### Calculated distance to the site's neighbours and change in volume per atom of point defects in crystals that contain gallium

Calculations with the unnamed plane-wave code at the PBEsol level furnish the distance to the site's neighbours and change in volume per atom of the 11 point defects in crystals that contain gallium collected in the following table.

```
crystal,crystal structure,defect,mean distance to neighbours (Å),change in volume (%)
GaIn2N3,P3m1,25% Mg,2.093,-2.696
Ga3InP4,Amm2,"Zn-doped, cell of 32 atoms",2.324,-1.899
GaCuO2,Pna2_1,25% Al,1.782,-1.569
Ga2AsN,P3m1,"C-doped, cell of 32 atoms",2.042,-0.749
GaIn4Sb5,R3m,"Cd-doped, cell of 30 atoms",2.771,-0.445
Ga2TeS2,I4_1md,"P-doped, cell of 30 atoms",2.333,0.138
AlGa7Pt4,P-43m,"Cd-doped, cell of 48 atoms",2.724,0.691
GaSb,zinc blende,3.7% Ta,2.688,0.751
GaInSb2,P1,"Te-doped, cell of 36 atoms",2.844,0.902
Ga2AsP,P-4m2,12.5% Ge,2.452,1.250
Ga3InAs4,P-43m,"Pb-doped, cell of 32 atoms",2.717,1.628
```

In most cases, the crystal with the larger distance to the site's neighbours of a given pair is also the one with the larger change in volume per atom. The tendency does not hold for Cd-doped GaIn4Sb5 and Ga2AsP with 12.5% Ge. Although the distance to the site's neighbours of Cd-doped GaIn4Sb5 is larger (2.771 Å as against 2.452 Å), its change in volume per atom of -0.445 % is smaller than the 1.250 % of Ga2AsP with 12.5% Ge. The distance to the site's neighbours is largest for Te-doped GaInSb2, with 2.844 Å, and smallest for GaCuO2 with 25% Al, with 1.782 Å.